## Data for nitrogen-doped crystals: calculated distance to the site's neighbours, change in volume per atom and substitution energy

The following data cover 7 nitrogen-doped crystals. For each, the table gives the distance to the site's neighbours, change in volume per atom and substitution energy, calculated with SevenNet-l3i5 in SevenNet.

\begin{tabular}{lrrrrr}
\hline
crystal & crystal structure & defect & mean distance to neighbours (Å) & change in volume (\%) & substitution energy (eV) \\
\hline
Ti3NbAl2C2 & P3m1 & N-doped, cell of 32 atoms & 2.14 & -0.272 & -1.193 \\
LiO & P6\_3/mmc & N-doped, cell of 32 atoms & 1.35 & 0.632 & 2.407 \\
IrRuO4 & Cmmm & N-doped, −1.5\% biaxial strain in the (100) plane, cell of 24 atoms & 1.95 & -0.181 & 2.503 \\
LiTiO2 & P4/mmm & N-doped, cell of 32 atoms & 2.04 & 0.230 & 2.899 \\
Na2Zn2O3 & P4\_32\_12 & N-doped, cell of 28 atoms & 1.91 & 0.518 & 4.392 \\
MgZn3O4 & Cm & N-doped, −2.4\% biaxial strain in the (11-20) plane, cell of 32 atoms & 2.00 & 0.335 & 5.211 \\
SiO2 & P6\_322 & N-doped, cell of 36 atoms & 1.67 & 0.742 & 5.371 \\
\hline
\end{tabular}

The change in volume per atom and the distance to the site's neighbours tend to run in opposite directions here. Where the change in volume per atom is larger, the distance to the site's neighbours is mostly smaller. Compare N-doped LiTiO2 with N-doped IrRuO4: the change in volume per atom of N-doped LiTiO2 is larger (0.230 % against −0.181 %), while its distance to the site's neighbours is larger (2.04 Å against 1.95 Å). This runs against the tendency. The distance to the site's neighbours ranges from 1.35 Å for N-doped LiO to 2.14 Å for N-doped Ti3NbAl2C2.